For 7 crystals of space group Cm I calculated the band gap on the k-point mesh, formation energy and net spin moment per atom with PBE+U, using VASP 6.6.1. The results are in the table below. Gaps under 0.1 eV are given as zero.

\begin{tabular}{lrrr}
\hline
crystal & gap on the k-point mesh (eV) & formation energy (eV/atom) & net moment per atom (μB) \\
\hline
RbMnB3F12 & 5.9 & -3.20 & 0.29 \\
Nb2NiPb3O9 & 2.3 & -2.21 & 0.13 \\
KV4Bi5O18 & 1.7 & -2.06 & 0.00 \\
Fe7BiO12 & 1.4 & -1.60 & 0.25 \\
RbV4O8 & 1.0 & -2.49 & 0.39 \\
RbK2Cr8O17 & 0.0 & -2.03 & 0.61 \\
Na4CrCu2O6 & 0.0 & -1.50 & 0.31 \\
\hline
\end{tabular}

Of all entries, RbK2Cr8O17 has the largest net spin moment per atom, at 0.61 μB, and KV4Bi5O18 has the smallest, at 0.00 μB. I see a general tendency for a larger band gap on the k-point mesh to go with a smaller net spin moment per atom. RbMnB3F12 does not fit the trend. Compared with KV4Bi5O18, its band gap on the k-point mesh is larger (5.9 eV against 1.7 eV), while its net spin moment per atom is larger (0.29 μB against 0.00 μB).